For 20 crystals that contain oxygen, we calculated the minimum direct gaps with PBE, using CP2K, and collect the results in the following table. The crystal structures used here had been relaxed beforehand with PBEsol. The column with the mean atomic mass contains no calculated values. These follow from the formula of each crystal.

```
crystal,structure,minimum direct gap (eV),mean atomic mass (u)
CaLiNbPbO6,F-43m,2.27,44.3
GaIn3Cu4O8,P2/m,0.30,49.8
Ba2HfTiO6,P4mm,2.51,59.7
TaCoSn2O6,Fm-3m,0.88,57.3
SrZrAl2O6,P4/mmm,2.39,32.9
Sr2TiSnO6,Fm-3m,3.21,43.8
CO2,P6_422,6.35,14.7
SrTiO3,P4mm,2.29,36.7
GeSnO4,I-4m2,1.71,42.6
ZrHf2O6,C222,4.64,60.5
HfSiO4,I4_1/amd,5.78,45.1
MgSiO3,C2/c,4.86,20.1
GeSnO4,P-6m2,1.97,42.6
BaSrHfTiO6,F-43m,2.55,54.7
HfTiO4,P2_12_12,2.73,48.4
SrC2N2O2,C2/c,5.71,24.5
NaLiTa2O6,R32,3.13,48.8
SiGeO4,P2_1/c,2.96,27.5
ScBiO3,R3c,3.14,60.4
BaHf2SnO6,Pmm2,3.27,70.9
```

- The largest minimum direct gap in the table belongs to CO2, with 6.35 eV, and the smallest minimum direct gap to GaIn3Cu4O8, with 0.30 eV.
- For these crystals, the mean atomic mass and the minimum direct gap appear to vary independently of each other.
- The 3 crystals that contain silicon have a mean minimum direct gap of 4.53 eV, compared with 2.89 eV for the remaining crystals.
- Although the mean atomic mass of CaLiNbPbO6 (44.3 u) is close to that of HfSiO4 (45.1 u), the two differ clearly in minimum direct gap, with 2.27 eV and 5.78 eV.